Collected below are the band gaps of 6 crystals that contain germanium, obtained from sX-LDA calculations carried out with VASP. The structures used here are those obtained from a preceding relaxation with PBEsol. Only the mean atomic mass is independent of the calculations. It is obtained from the formula of each crystal.

| crystal | structure | mean atomic mass (u) | band gap (eV) |
|---|---|---|---|
| Zn2GePbAs4 | C2 | 88.8 | 0.19 |
| Cd2Cu2Ag2GeSnSe8 | C2 | 86.9 | 0.65 |
| CdCuAgGeSe4 | I-4 | 84.0 | 0.76 |
| Zn4Ge2SnPbAs8 | C2 | 83.3 | 0.38 |
| Zn2GeSnAs4 | I-4 | 77.7 | 0.70 |
| Zn2Cu4SiGeS8 | C2 | 46.4 | 2.18 |

A higher mean atomic mass generally goes along with a smaller band gap in this table. Counter to this trend, the mean atomic mass of Cd2Cu2Ag2GeSnSe8 (86.9 u) is higher than that of Zn4Ge2SnPbAs8 (83.3 u), and yet the band gap of Cd2Cu2Ag2GeSnSe8 (0.65 eV) is larger than that of Zn4Ge2SnPbAs8 (0.38 eV). Of the crystals listed, Zn2Cu4SiGeS8 has the largest band gap, at 2.18 eV, and Zn2GePbAs4 the smallest, at 0.19 eV.